## Crystals that contain phosphorus: band gaps

This exercise uses 12 crystals that contain phosphorus. Their band gaps come from calculations with mBJ in VASP. The structures used here come from an earlier relaxation with PBEsol. The mean atomic mass needs no calculation of the crystal. The formula is enough.

```
crystal	band gap (eV)	mean atomic mass (u)
In4SbP3 (P-43m)	0.81	84
ZnSnP2 (I-42d)	1.69	62
Al4Sb2AsP (Pm)	1.07	57
InPN2O (Cm)	3.48	38
Ca3Ag3As2P (P-62c)	0.00	69
AlInP2 (R3m)	2.10	51
Al4AsP3 (R3m)	2.10	34
Al2GaInP4 (P1)	2.06	45
Al5GaP3N3 (Cm)	1.09	28
TaNbP2 (Imm2)	0.00	84
AlBP2 (P-4m2)	1.41	25
Al3In3Sb3As2P (Cm)	0.62	81
```

Crystals with a higher mean atomic mass mostly have a smaller band gap. The trend fails for AlInP2 and Al5GaP3N3. Their mean atomic mass values are 51 u and 28 u. Their band gap values are 2.10 eV and 1.09 eV. The band gap of AlInP2 is larger, although its mean atomic mass is higher. Compare InPN2O and AlBP2 as well. The mean atomic mass is 38 u for InPN2O and 25 u for AlBP2. The higher mean atomic mass thus belongs to InPN2O. Even so, the band gap of InPN2O (3.48 eV) is larger than that of AlBP2 (1.41 eV).